## Effective hole masses of crystals that contain barium

Computed with LDA (Quantum ESPRESSO): effective hole masses for 10 crystals that contain barium. The crystal structures used here were relaxed with PBEsol first. Mean atomic mass comes straight from the formula, not from the calculations.

```
crystal      structure  mean atomic mass (u)  hole mass (mₑ)
Ba2ScNbO6         Amm2                 50.85            1.65
BaTi2PbO6         I4mm                 53.63            0.86
Ba2LaNbO6         C2/m                 60.25            1.51
Ba3SrTaNbO9       P3m1                 61.16            1.74
Ba3SrTa2O9       P-3m1                 67.03            1.56
BaHf2PbO6         Amm2                 79.75            0.77
BaSe         rock salt                108.15            0.45
Ba2TeSe         P4/mmm                120.31            0.38
Ba2TeSe         P4/nmm                120.31            0.38
BaTe         rock salt                132.47            0.36
```

- Ba3SrTaNbO9 tops the table in effective hole mass with 1.74 mₑ, while BaTe sits at the bottom with 0.36 mₑ.
- A larger effective hole mass usually goes with a lower mean atomic mass.
- One exception is Ba3SrTaNbO9. Its effective hole mass is larger than that of BaTi2PbO6 (1.74 mₑ vs 0.86 mₑ), but its mean atomic mass is higher (61.16 u vs 53.63 u).
- Split the table: the 6 crystals that contain oxygen average 1.35 mₑ in effective hole mass, the others 0.39 mₑ.